Each row of the table is one of 11 point defects in crystals that contain niobium. The columns give the distance to the site's neighbours, change in volume per atom and substitution energy from SevenNet-l3i5 calculations. SevenNet 0.13.0 was used for all of them.

| crystal | crystal structure | defect | mean distance to neighbours (Å) | change in volume (%) | substitution energy (eV) |
|---|---|---|---|---|---|
| TaNbC2 | P4/mmm | Ti-doped, cell of 32 atoms | 2.212 | -0.6 | -1.103 |
| TiNbSi4 | F222 | Zr-doped, cell of 36 atoms | 2.903 | 1.2 | 0.043 |
| Nb3Pt | Pm-3n | Au-doped, cell of 32 atoms | 2.945 | 0.3 | 1.239 |
| NbSiC2 | P3m1 | Ta-doped, cell of 36 atoms | 2.088 | 0.0 | -0.248 |
| NbAl10Mo | R-3 | Mn-doped, cell of 48 atoms | 2.786 | -0.5 | 0.790 |
| Ba2Nb5O9 | P4/mmm | N-doped, cell of 32 atoms | 2.055 | 0.0 | 2.613 |
| TaNbO5 | Pm | N-doped, cell of 28 atoms | 1.974 | 0.6 | 5.141 |
| TiNb3N4 | P-6m2 | Hf-doped, cell of 32 atoms | 2.238 | 0.9 | -0.234 |
| TaNbAl6 | C2/m | Fe-doped, cell of 24 atoms | 2.798 | -1.2 | 1.113 |
| NbNiSi | half-Heusler | Fe-doped, cell of 24 atoms | 2.426 | 0.0 | -0.352 |
| Ti4NbN5 | C2/m | O-doped, cell of 30 atoms | 2.261 | 0.6 | -1.156 |

Compare the substitution energy with the distance to the site's neighbours. No clear pattern connects the two in this table. Of all crystals in the table, N-doped TaNbO5 has the highest substitution energy, at 5.141 eV. The lowest substitution energy belongs to O-doped Ti4NbN5, at -1.156 eV. We treat only neutral defects. The energies assume atoms come from or go to the pure elements.